# Calculated net spin moment per atom and band gap on the k-point mesh across crystals of four elements

VASP 6.6.1 was used to compute the net spin moment per atom and band gap on the k-point mesh of 9 crystals of four elements with r2SCAN. The table collects the results. The structures themselves were not relaxed here. That was done before, with PBE+U. A gap below 0.1 eV counts as zero.

| crystal | net moment per atom (μB) | gap on the k-point mesh (eV) |
|---|---|---|
| TiCdFe2O6 (R3) | 0.000 | 1.6 |
| MnAlFeO4 (Pnma) | 0.000 | 0.6 |
| Ca2NbNiO6 (P2_1/m) | 0.100 | 0.0 |
| LiMn3Co2O8 (Cm) | 0.714 | 0.4 |
| BaVGe2O7 (Cmcm) | 0.091 | 1.5 |
| BaNa2V4O12 (P4/mmm) | 0.000 | 2.9 |
| V3AlPb4O13 (R3m) | 0.000 | 1.3 |
| K4VNi2O6 (C2/m) | 0.077 | 0.7 |
| CsV3SbO9 (Pmn2_1) | 0.214 | 0.3 |

In most cases, the crystal with the larger net spin moment per atom has the smaller band gap on the k-point mesh. Not every crystal fits. BaVGe2O7 has a larger net spin moment per atom than MnAlFeO4, 0.091 μB against 0.000 μB. Yet its band gap on the k-point mesh is larger, 1.5 eV against 0.6 eV.